### Formation energy and volume per atom for a set of crystals that contain germanium

Calculations with PBE in Quantum ESPRESSO were carried out for 11 crystals that contain germanium, and the resulting formation energy and volume per atom are collected in the table. Measured volumes are usually slightly smaller than those from PBE, and measured densities correspondingly slightly higher.

| crystal | structure | formation energy (eV/atom) | volume per atom (Å³) |
|---|---|---|---|
| Si2Ge3Pb | C222_1 | 0.1566 | 25.1 |
| K2GeO3 | C2/c | -1.5922 | 19.8 |
| Ge2SnSe3 | I4/mmm | -0.2659 | 24.5 |
| SrNi2Ge2 | I4/mmm | -0.5010 | 18.2 |
| PdGe | P6_3/mmc | -0.1117 | 20.7 |
| Si2Ge3Sn | I-4m2 | 0.0705 | 24.3 |
| TiSiGe2 | P-4m2 | 0.3501 | 23.7 |
| GeSb2Te2Se2 | Imm2 | -0.0817 | 30.5 |
| Ge5SnPb4 | I-4m2 | 0.2154 | 32.9 |
| Mo3Si4Ge2 | C2/m | -0.3560 | 14.2 |
| TaMo3Si4Ge4 | I4mm | -0.2705 | 14.8 |

Where a crystal has a higher formation energy than another, its volume per atom is in most cases larger as well. An exception is found for TiSiGe2 and GeSb2Te2Se2: TiSiGe2 has the higher formation energy of the two (0.3501 eV/atom against -0.0817 eV/atom), yet its volume per atom is smaller (23.7 Å³ against 30.5 Å³). The same is seen when Mo3Si4Ge2 is compared with K2GeO3. Although the formation energy of Mo3Si4Ge2 is higher (-0.3560 eV/atom vs. -1.5922 eV/atom), the volume per atom of Mo3Si4Ge2 is smaller, at 14.2 Å³ compared with 19.8 Å³ for K2GeO3.